## Mean nearest-neighbour distance and minimum direct gap for a set of films that contain selenium

This table holds 8 films that contain selenium. The mean nearest-neighbour distance and minimum direct gap shown for each were calculated with PBEsol in VASP 6.6.1.

```
crystal           crystal structure    film  mean nearest-neighbour distance (Å)  minimum direct gap (eV)
OsSbSe(010)                  P2_1/c   6.3 Å                                 2.47                      0.3
Hg4TeSeS2(010)                   Cm   8.6 Å                                 2.54                      0.7
SnSeS(110)                     Imma   8.0 Å                                 2.56                      0.7
InSe(001)                      Pnnm  12.4 Å                                 2.66                      1.2
Zn2HgTe2Se(100)                Imm2   4.3 Å                                 2.51                      1.5
CsRbSe(100)                  P4/nmm   8.6 Å                                 3.44                      1.6
Cd4HgSe4S(11-20)                R3m   4.3 Å                                 2.53                      1.7
Zn2BeSeS2(11-20)               P3m1   5.6 Å                                 2.19                      2.2
```

I find no clear connection between minimum direct gap and mean nearest-neighbour distance among these crystals. The minimum direct gap ranges from 0.3 eV for OsSbSe(010) up to 2.2 eV for Zn2BeSeS2(11-20).